This table covers 7 crystals with the cubic perovskite structure. The columns give effective electron mass and minimum direct gap, calculated with PBE in FLEUR MaX-R8.1. The structures used here come from a relaxation with PBEsol. That step came first.

\begin{tabular}{lrr}
\hline
crystal & electron mass (mₑ) & minimum direct gap (eV) \\
\hline
KMgF3 & 0.517 & 7.58 \\
CsCaF3 & 0.449 & 7.30 \\
KZnF3 & 0.447 & 5.70 \\
CsSrI3 & 0.335 & 3.96 \\
CsBaI3 & 0.378 & 3.76 \\
BaZrO3 & 0.499 & 3.43 \\
ScGaO3 & 0.685 & 2.15 \\
\hline
\end{tabular}

KMgF3 has the largest minimum direct gap in the table, 7.58 eV. The smallest minimum direct gap belongs to ScGaO3, with 2.15 eV. Sorting by effective electron mass gives no clear order in the minimum direct gap.